Table of formation energy and band gap for crystals that contain hydrogen

This table gives the formation energy and band gap of 6 crystals that contain hydrogen. The values come from LDA calculations run in ABINIT. The column with the mean atomic mass comes from the formula alone.

| crystal | structure | formation energy (eV/atom) | mean atomic mass (u) | band gap (eV) |
|---|---|---|---|---|
| AlAgH2CO5 | Imma | -1.78 | 23 | 2.5 |
| VH | rock salt | -0.31 | 26 | 0.0 |
| NaH | rock salt | -0.30 | 12 | 3.5 |
| NaAlH2CO5 | Imma | -2.15 | 14 | 5.1 |
| LiAlH2CO5 | Imma | -2.16 | 13 | 5.2 |
| Ba2AlGaSi2H2 | Cm | -0.53 | 54 | 0.4 |

The largest value of the formation energy is -0.30 eV/atom, for NaH. The smallest is -2.16 eV/atom, for LiAlH2CO5. As a rule, a higher formation energy comes with a smaller band gap. The trend is clear but not strict. Against the trend, the band gap of NaH is larger than that of Ba2AlGaSi2H2, at 3.5 eV against 0.4 eV. This holds although the formation energy of NaH is higher, at -0.30 eV/atom against -0.53 eV/atom. The 3 crystals that contain oxygen have a mean formation energy of -2.03 eV/atom. The other crystals have a mean of -0.38 eV/atom.

These calculations do not tell whether each crystal can be made. A few of them have only been described on paper.